**Computed volume per atom and minimum direct gap for crystals of space group Cmmm**

I calculated the volume per atom and minimum direct gap of 10 crystals of space group Cmmm with vdW-DF-cx, using SIESTA, and collect the results in the table below.

| crystal | volume per atom (Å³) | minimum direct gap (eV) |
|---|---|---|
| Ba3ZrTi2O9 | 13.4 | 2.188 |
| Ba3ZrSn2O9 | 14.6 | 2.004 |
| GeSnO4 | 11.2 | 0.251 |
| HfSiO4 | 10.2 | 1.761 |
| NbBiO4 | 14.4 | 1.458 |
| TiGeO4 | 10.1 | 1.102 |
| CaZnF4 | 13.9 | 5.323 |
| TiSiO4 | 9.2 | 1.057 |
| ZrSiO4 | 10.4 | 1.326 |
| Ba3ZrHf2O9 | 14.6 | 3.547 |

The volume per atom does not vary monotonically along the series TiSiO4 9.2 Å³, ZrSiO4 10.4 Å³, HfSiO4 10.2 Å³, in which a single element moves down its group. As a rule, though not without exception, a crystal with a larger minimum direct gap also has a larger volume per atom here.

An exception is CaZnF4: its minimum direct gap of 5.323 eV is larger than that of Ba3ZrSn2O9 (2.004 eV), but its volume per atom is smaller, 13.9 Å³ compared with 14.6 Å³. The comparison of Ba3ZrTi2O9 with NbBiO4 runs against the tendency too: the minimum direct gap is larger for Ba3ZrTi2O9 (2.188 eV) than for NbBiO4 (1.458 eV), but the volume per atom of Ba3ZrTi2O9 (13.4 Å³) is smaller than the 14.4 Å³ I calculate for NbBiO4. The mean volume per atom is 9.9 Å³ among the 3 crystals that contain silicon and 13.2 Å³ among those that do not.